Table of density of states near the Fermi level and work function for films that contain tungsten

The table lists the density of states near the Fermi level and work function of 9 films that contain tungsten, calculated with PBEsol in VASP.

| crystal | crystal structure | film | DOS within 0.2 eV of the Fermi level (states/eV per atom) | work function (eV) |
|---|---|---|---|---|
| Ti2WSi6(001) | C222 | 19.4 Å | 0.517 | 3.81 |
| HfWO4(101) | P4/mmm | 11.5 Å | 0.563 | 3.82 |
| TiWN2(10-10) | P-3m1 | 7.3 Å | 0.522 | 4.39 |
| WGe2(110) | I4/mmm | 7.0 Å | 0.629 | 4.47 |
| W2Si3Ge(010) | Cmmm | 4.0 Å | 1.084 | 4.52 |
| NbWSi(001) | – | 10 Å, Si at the surface | 0.667 | 4.62 |
| NbWGe4(110) | C2/m | 9.3 Å | 0.544 | 4.84 |
| W4Mo(010) | Fmmm | 6.7 Å | 0.921 | 4.94 |
| CoWSi(110) | – | 8 Å, W at the surface | 0.939 | 5.13 |

The largest work function belongs to CoWSi(110), the smallest to Ti2WSi6(001). As a rule, a larger work function goes with a higher density of states near the Fermi level in this table. NbWGe4(110) runs against this: its work function is larger than that of WGe2(110) (4.84 eV against 4.47 eV), but its density of states near the Fermi level is lower (0.544 states/eV per atom against 0.629 states/eV per atom).